Calculated longitudinal speed of sound and bulk modulus of crystals that contain sulfur

The table below gives the longitudinal speed of sound and bulk modulus of 7 crystals that contain sulfur, as calculated with PET-MAD-S 1.6+D3(BJ) in UPET 0.3.1.

| crystal | structure | longitudinal speed of sound (km/s) | bulk modulus (GPa) |
|---|---|---|---|
| In4SeS3 | Pm | 3.4 | 33.9 |
| AlCuTeS | P-4 | 4.7 | 67.5 |
| ZnCdSiS4 | Imma | 5.4 | 85.8 |
| Mg4TeSeS2 | Pm | 4.9 | 49.5 |
| Na4SeS | Pmmn | 4.7 | 28.0 |
| ZrHfSi2S2 | Imma | 6.2 | 132.7 |
| Zn7Se2S5 | I-4m2 | 5.1 | 73.5 |

Of all crystals listed, ZrHfSi2S2 has the highest bulk modulus, at 132.7 GPa, and Na4SeS the lowest, at 28.0 GPa. The bulk modulus and the longitudinal speed of sound broadly rise together: the crystals with a higher bulk modulus mostly have a higher longitudinal speed of sound.

Against this tendency, In4SeS3 has a higher bulk modulus than Na4SeS (33.9 GPa against 28.0 GPa) and still a lower longitudinal speed of sound (3.4 km/s against 4.7 km/s). The 4 crystals that contain selenium have a mean bulk modulus of 46.2 GPa, and the others one of 95.3 GPa.